The 14 crystals that contain scandium in the table below are compared by their density and elastic constant C44. Every entry is a calculated value, obtained with SevenNet-l3i5 as implemented in SevenNet 0.13.0.

```
crystal    structure  density (g/cm³)  C44 (GPa)
LuScAl2O6      P-3m1              5.6     132.79
Y2Sc3InN6       P3m1              5.5      97.36
ScZrTaO6      P4_2nm              6.1      83.26
MgScGaO4         R3m              4.2      70.45
Sc2GaInO6         R3              5.2      67.51
Sc3GaN4        P-43m              3.9      66.46
ScAlSiO         R-3m              3.0      62.02
Sc2SnPbO6        R-3              5.8      46.30
ScFeBi2O6         R3              7.6      43.66
ScNbFeRu        P4mm              7.9      37.55
Sc3CdC         Pm-3m              4.5      36.73
ScCd       CsCl type              5.9      28.59
ScAlCdTe4        I-4              4.7      13.49
ScAlSb2       P4/mmm              5.2       5.60
```

The elastic constant C44 does not appear to follow the density in any recognisable way here. Separating out the 3 crystals that contain gallium gives an average density of 4.4 g/cm³ for this group and 5.6 g/cm³ for all others. The spread in density is bounded by ScAlSiO, at 3.0 g/cm³, and ScNbFeRu, at 7.9 g/cm³. Whether all of these crystals can be prepared is not something these calculations can settle, and several of them have so far existed only in theory.